For 9 point defects in crystals that contain zinc the table gives distance to the site's neighbours and change in volume per atom. The numbers were calculated with CHGNet 0.3.0+D3(BJ), run in the chgnet package.

```
crystal     crystal structure                                                             defect  mean distance to neighbours (Å)  change in volume (%)
Zn3Si2GeN6               P31m                                         Al-doped, cell of 36 atoms                            1.916                 0.337
Zn2CdO3                    R3                                                            4.17% N                            1.986                 0.062
ZnCdO2                   P3m1                                                            4.17% N                            1.998                 0.125
ZnSb2O4              P4_2/mbc                                         Pb-doped, cell of 28 atoms                            2.267                −1.591
ZnCd2Cl6                P-3m1                                                           12.5% Ga                            2.431                −2.011
Zn2SeS                  P-4m2  Cl-doped, +2% biaxial strain in the (001) plane, cell of 32 atoms                            2.521                 0.082
Zn2TeSe                 P-4m2                                                             25% Sb                            2.581                −0.802
CdZnS2                   P3m1                                                           11.1% Sb                            2.646                 0.214
ZnHgS2                   P3m1                                                           12.5% Sb                            2.681                 3.438
```

Knowing the change in volume per atom here tells you little about the distance to the site's neighbours. Looking at change in volume per atom, the range runs from −2.011 % for ZnCd2Cl6 with 12.5% Ga up to 3.438 % for ZnHgS2 with 12.5% Sb. The mean change in volume per atom is 1.245 % for the 3 crystals that contain sulfur and −0.647 % for all the others.